Calculations with BLYP in SIESTA give the density of states near the Fermi level, Fermi velocity and volume per atom of the 7 crystals that contain copper listed in the table below. As a rule, BLYP slightly overestimates volumes, so the densities it gives are slightly too low.

```
crystal             DOS within 0.2 eV of the Fermi level (states/eV per atom)  mean Fermi velocity (×10⁵ m/s)  volume per atom (Å³)
Ti3Cu (Cu3Au type)                                                        1.7                             1.7                  16.1
TiAlCuIr (F-43m)                                                          0.9                             2.7                  14.8
Co3Cu (C2/m)                                                              1.1                             2.7                  11.6
TiAlNiCu (F-43m)                                                          0.5                             3.1                  13.7
CoCu (NiAs type)                                                          1.0                             3.3                  11.8
YCu (CsCl type)                                                           0.6                             5.7                  21.3
ZnCu (Pmma)                                                               0.3                            12.1                  13.5
```

The volume per atom and the Fermi velocity do not appear to be related in any clear way for these crystals. In volume per atom, TiAlNiCu and ZnCu are almost alike, at 13.7 Å³ and 13.5 Å³. In Fermi velocity they are not: TiAlNiCu has 3.1 ×10⁵ m/s, ZnCu has 12.1 ×10⁵ m/s.